The numbers below are calculated, not measured. They give minimum direct gaps for 7 crystals that contain carbon, from HSE03 runs in VASP 6.6.1. The structures were relaxed first, with r2SCAN. These calculations used them as they were. The mean atomic mass column comes straight from the formula, not from the calculations.

```json
[
  {"crystal": "Si2GeC", "structure": "I-42d", "minimum direct gap (eV)": 1.0, "mean atomic mass (u)": 35.20},
  {"crystal": "SnC", "structure": "zinc blende", "minimum direct gap (eV)": 1.4, "mean atomic mass (u)": 65.36},
  {"crystal": "Si9C", "structure": "I-4", "minimum direct gap (eV)": 1.5, "mean atomic mass (u)": 26.48},
  {"crystal": "TiSiC2", "structure": "P6_3mc", "minimum direct gap (eV)": 1.8, "mean atomic mass (u)": 24.99},
  {"crystal": "CdCN2", "structure": "R-3m", "minimum direct gap (eV)": 3.4, "mean atomic mass (u)": 38.11},
  {"crystal": "CO2", "structure": "P3_121", "minimum direct gap (eV)": 8.3, "mean atomic mass (u)": 14.67},
  {"crystal": "CO2", "structure": "P6_222", "minimum direct gap (eV)": 8.4, "mean atomic mass (u)": 14.67}
]
```

- For minimum direct gap, CO2 (P6_222) is at the top with 8.4 eV. Si2GeC is at the bottom with 1.0 eV.
- Crystals with a higher mean atomic mass mostly have a smaller minimum direct gap. It's a tendency, not a rule.
- Compare CdCN2 with Si9C. CdCN2 has a higher mean atomic mass (38.11 u against 26.48 u). Its minimum direct gap, though, is larger: 3.4 eV against 1.5 eV.
- Of these crystals, 3 contain silicon. Their mean minimum direct gap is 1.4 eV, against 5.4 eV for the rest.